Maximum zone-centre phonon frequency without LO shift, volume per atom and density for a set of crystals of space group P4/mmm

The following table gathers calculated maximum zone-centre phonon frequency without LO shift, volume per atom and density for 13 crystals of space group P4/mmm. The calculations were performed in the unnamed plane-wave code at the r2SCAN level.

| crystal | max. phonon at Γ, no LO shift (cm⁻¹) | volume per atom (Å³) | density (g/cm³) |
|---|---|---|---|
| ZnCdO2 | 491.42 | 11.568 | 7.53 |
| Nb5Co4W | 255.07 | 14.609 | 10.05 |
| NbAl6W | 379.27 | 15.308 | 5.95 |
| Ba2ScSbO6 | 715.19 | 13.969 | 6.39 |
| ZrGeO4 | 707.67 | 10.094 | 6.25 |
| BaPd2As2 | 216.92 | 22.279 | 7.45 |
| CuPd2Sn | 201.76 | 15.410 | 10.64 |
| Nb5V4W | 247.92 | 15.976 | 8.86 |
| Mg6Zn2GaN | 658.07 | 20.122 | 2.97 |
| AlCoAg2 | 268.25 | 14.497 | 8.64 |
| Al5Co4Pt | 422.87 | 11.895 | 7.90 |
| AuPd2Sn | 181.54 | 16.914 | 12.97 |
| Sr2HfTiO6 | 789.19 | 12.940 | 6.39 |

Of the crystals in the table, Sr2HfTiO6 has the highest maximum zone-centre phonon frequency without LO shift, at 789.19 cm⁻¹, and AuPd2Sn the lowest, at 181.54 cm⁻¹. On the whole, crystals with a higher maximum zone-centre phonon frequency without LO shift have a lower density, though the tendency is not without exceptions. Compare AlCoAg2 with BaPd2As2: the maximum zone-centre phonon frequency without LO shift is higher for AlCoAg2 (268.25 cm⁻¹, against 216.92 cm⁻¹), whereas the density is higher (8.64 g/cm³, against 7.45 g/cm³).